# Calculated mean nearest-neighbour distance and energy above the bulk of sheets that contain tellurium

For 10 sheets that contain tellurium, the mean nearest-neighbour distance and energy above the bulk were calculated in CP2K at the PBE+D4 level and are listed in the table.

| crystal | form | mean nearest-neighbour distance (Å) | energy above the bulk (J/m²) |
|---|---|---|---|
| In2Te3 | 3 layers | 2.95 | 0.54 |
| GaSbTeSe2 | single layer | 2.77 | 0.49 |
| Sb2Te2Se | 2 layers | 2.97 | 0.48 |
| Bi3SbTe6 | 2 layers | 3.08 | 0.46 |
| Bi2SbAsTe5Se | single layer | 2.96 | 0.45 |
| Bi2Sb2Te3Se3 | single layer | 2.92 | 0.45 |
| BiSbTe2Se | single layer | 2.99 | 0.44 |
| Bi2Te2Se | 2 layers | 3.06 | 0.42 |
| Bi4Te2Se3S | single layer | 2.94 | 0.38 |
| Ga2TeSe | 3 layers | 2.51 | 0.36 |

Knowing the energy above the bulk of a crystal in this table says little about its mean nearest-neighbour distance. The mean nearest-neighbour distance is largest for Bi3SbTe6 and smallest for Ga2TeSe, with values of 3.08 Å and 2.51 Å.